The table below lists the change in volume per atom and distance to the site's neighbours of 11 fluorine-doped crystals. I calculated all values with SevenNet-0+D3(BJ) in SevenNet.

```json
[
  {"crystal": "HfSn3O8", "crystal structure": "C2/m", "defect": "F-doped, cell of 24 atoms", "change in volume (%)": 2.24, "mean distance to neighbours (Å)": 2.20},
  {"crystal": "InGaZnO4", "crystal structure": "R3m", "defect": "F-doped, cell of 28 atoms", "change in volume (%)": 2.02, "mean distance to neighbours (Å)": 2.31},
  {"crystal": "Li2MnO3", "crystal structure": "C2/m", "defect": "F-doped, cell of 36 atoms", "change in volume (%)": 1.91, "mean distance to neighbours (Å)": 2.12},
  {"crystal": "Al2O3", "crystal structure": "R-3c", "defect": "F-doped, cell of 40 atoms", "change in volume (%)": 1.51, "mean distance to neighbours (Å)": 2.07},
  {"crystal": "Sr3PbO", "crystal structure": "Pm-3m", "defect": "F-doped, cell of 35 atoms", "change in volume (%)": 0.98, "mean distance to neighbours (Å)": 2.69},
  {"crystal": "MgZnO2", "crystal structure": "R-3m", "defect": "F-doped, −1.5% biaxial strain in the (0001) plane, cell of 52 atoms", "change in volume (%)": 0.92, "mean distance to neighbours (Å)": 2.24},
  {"crystal": "TaNbO5", "crystal structure": "Pm", "defect": "F-doped, cell of 28 atoms", "change in volume (%)": 0.50, "mean distance to neighbours (Å)": 2.05},
  {"crystal": "Y2O3", "crystal structure": "P-3m1", "defect": "F-doped, +1% biaxial strain in the (0001) plane, cell of 30 atoms", "change in volume (%)": 0.38, "mean distance to neighbours (Å)": 2.67},
  {"crystal": "ScTa2AlO8", "crystal structure": "Imm2", "defect": "F-doped, cell of 36 atoms", "change in volume (%)": 0.13, "mean distance to neighbours (Å)": 2.18},
  {"crystal": "LiNbO2", "crystal structure": "P6_3/mmc", "defect": "F-doped, cell of 32 atoms", "change in volume (%)": -0.40, "mean distance to neighbours (Å)": 2.19},
  {"crystal": "LaClO", "crystal structure": "P4/nmm", "defect": "F-doped, cell of 24 atoms", "change in volume (%)": -1.06, "mean distance to neighbours (Å)": 3.43}
]
```

No crystal in the table has a distance to the site's neighbours above that of F-doped LaClO (3.43 Å) or below that of F-doped TaNbO5 (2.05 Å). Sorting the table by distance to the site's neighbours does not bring the change in volume per atom values into any recognizable order. F-doped HfSn3O8 and F-doped ScTa2AlO8 have nearly the same distance to the site's neighbours (2.20 Å and 2.18 Å) but clearly different changes in volume per atom (2.24 % and 0.13 %).